# Calculated net spin moment per atom, density of states near the Fermi level and degree of spin polarisation near the Fermi level of crystals of two elements

For 10 crystals of two elements we compute the net spin moment per atom, density of states near the Fermi level and degree of spin polarisation near the Fermi level with PBE, using PySCF 2.15.1, and collect the results in the table below. A relaxation with PBEsol precedes these calculations and fixes the crystal structures. The formula of each crystal fixes its mean atomic mass, so this column is not a computed result.

```
crystal           net moment per atom (μB)  DOS within 0.2 eV of the Fermi level (states/eV per atom)  mean atomic mass (u)  degree of spin polarisation (%)
GdZn (CsCl type)                     3.861                                                       0.63                   111                             18.4
GdGa (CsCl type)                     3.586                                                       0.41                   113                             13.2
NdCd (CsCl type)                     1.991                                                       1.84                   128                             69.6
ErZn (CsCl type)                     1.611                                                       0.98                   116                              6.7
Co2Pd (P-6m2)                        1.278                                                       0.93                    75                             68.9
ErMg (CsCl type)                     1.276                                                       5.74                    96                             84.1
CrAs (NiAs type)                     1.161                                                       0.54                    63                             21.8
ErSc (WC type)                       1.146                                                       6.33                   106                             73.8
FeGe (P2_13)                         0.539                                                       0.82                    64                             73.0
MnSi (P2_13)                         0.497                                                       0.54                    42                             63.8
```

For the net spin moment per atom, GdZn marks the upper end of the table at 3.861 μB, and MnSi marks the lower end at 0.497 μB. The table shows a general tendency for the net spin moment per atom to rise as the mean atomic mass rises. Compare NdCd with GdZn. The mean atomic mass of NdCd is higher (128 u against 111 u), while its net spin moment per atom is smaller (1.991 μB against 3.861 μB).